# Calculated distance to the site's neighbours, change in volume per atom and density of states near the Fermi level in point defects in crystals that contain nitrogen

Calculations with r2SCAN in VASP gave distance to the site's neighbours, change in volume per atom and density of states near the Fermi level for 16 point defects in crystals that contain nitrogen. The table collects the results.

```
crystal    crystal structure                      defect  mean distance to neighbours (Å)  change in volume (%)  DOS within 0.4 eV of the Fermi level (states/eV per atom)
VCrWN3                  P3m1                     8.33% C                            2.102                  0.11                                                       0.58
VN                 NiAs type                     12.5% O                            2.083                  0.46                                                       0.28
Zr2CN                 P4/mmm                    16.7% Hf                            2.317                 -0.86                                                       0.24
Ta2NbN3                 Amm2                     16.7% O                            2.251                  0.49                                                       0.27
Sr3CrN3               P6_3/m  Fe-doped, cell of 28 atoms                            1.765                 -0.79                                                       0.20
Ti5NbC3N3                 Cm                    11.1% Se                            2.425                  4.47                                                       0.34
Ti2CN                   R-3m                       25% P                            2.303                  7.40                                                       0.33
TaNbCN                   P-6                     16.7% P                            2.374                  3.58                                                       0.30
TaNbN2                 P-3m1                     4.17% O                            2.292                  0.04                                                       0.28
HfTi2CN2                P3m1                       25% V                            2.135                 -1.69                                                       0.38
Hf3NbN4                Pm-3m                      25% Se                            2.967                 44.01                                                       0.43
ZrWN2                    P-6                    11.1% Ti                            2.177                 -1.20                                                       0.15
TaWMo2N4               P-6m2  Sn-doped, cell of 32 atoms                            2.397                  2.39                                                       0.30
ZrHf2TiN4               P2/m                     6.25% O                            2.348                  0.29                                                       0.35
HfNbCN                   R3m                      25% Zr                            2.286                  0.55                                                       0.32
Zr3HfTiN5                R3m  Pb-doped, cell of 40 atoms                            2.446                  2.57                                                       0.31
```

At 2.967 Å, Hf3NbN4 with 25% Se has the largest distance to the site's neighbours in the table. At the other end stands Fe-doped Sr3CrN3, with 1.765 Å. Where the change in volume per atom is larger, the distance to the site's neighbours is usually larger too. One exception is VN with 12.5% O. Its change in volume per atom of 0.46 % exceeds the -0.86 % of Zr2CN with 16.7% Hf. Its distance to the site's neighbours, 2.083 Å, is nevertheless smaller than the 2.317 Å of Zr2CN with 16.7% Hf. Split the table by whether the crystals contain niobium. The 6 that do have a mean distance to the site's neighbours of 2.433 Å. The others have a mean of 2.207 Å.